### Calculated formation energy, mean nearest-neighbour distance and density of crystals that contain ruthenium

For 12 crystals that contain ruthenium I have computed the formation energy, mean nearest-neighbour distance and density with PBEsol, using VASP. The results are collected in the table below. The column of mean atomic masses stands apart from the others: its values follow from the composition alone.

| crystal | formation energy (eV/atom) | mean nearest-neighbour distance (Å) | mean atomic mass (u) | density (g/cm³) |
|---|---|---|---|---|
| In3Ru (P4_2/mnm) | −0.148 | 2.6579 | 111.38 | 8.38 |
| Al2Cu9Ru (P-3m1) | −0.009 | 2.4723 | 60.58 | 8.37 |
| RuB2 (Fddd) | −0.174 | 2.0178 | 40.90 | 7.75 |
| ZrRu6Si3Ge3 (P-6m2) | −0.317 | 2.4687 | 76.91 | 8.67 |
| Ba3RuSn2O9 (P-3m1) | −2.122 | 2.1986 | 59.63 | 7.23 |
| Ni3RuSi8 (P4/mmm) | −0.457 | 2.3383 | 41.82 | 5.17 |
| CoPtRu2Si8 (R3m) | −0.444 | 2.3721 | 56.74 | 6.53 |
| CuAg3Ru4 (R-3m) | 0.516 | 2.6809 | 98.93 | 11.51 |
| Co2Pd2RuSi5 (P4mm) | −0.463 | 2.4652 | 57.22 | 7.82 |
| Ga3Ni2Ru (P-3m1) | −0.365 | 2.4942 | 71.27 | 9.50 |
| LaRu2SbO6 (R32) | −1.580 | 2.0800 | 55.88 | 7.85 |
| Ba2LaRuO6 (R-3) | −2.474 | 2.1563 | 61.06 | 6.57 |

Of the crystals in the table, CuAg3Ru4 has the highest formation energy, 0.516 eV/atom, and Ba2LaRuO6 the lowest, −2.474 eV/atom. There is a tendency, though not a strict one, for the formation energy to increase with the mean nearest-neighbour distance. I note an exception in Co2Pd2RuSi5 and RuB2. Although Co2Pd2RuSi5 has a larger mean nearest-neighbour distance (2.4652 Å) than RuB2 (2.0178 Å), its formation energy of −0.463 eV/atom is lower than the −0.174 eV/atom found for RuB2. The mean formation energy is −2.059 eV/atom for the 3 crystals that contain oxygen and −0.207 eV/atom for all the others.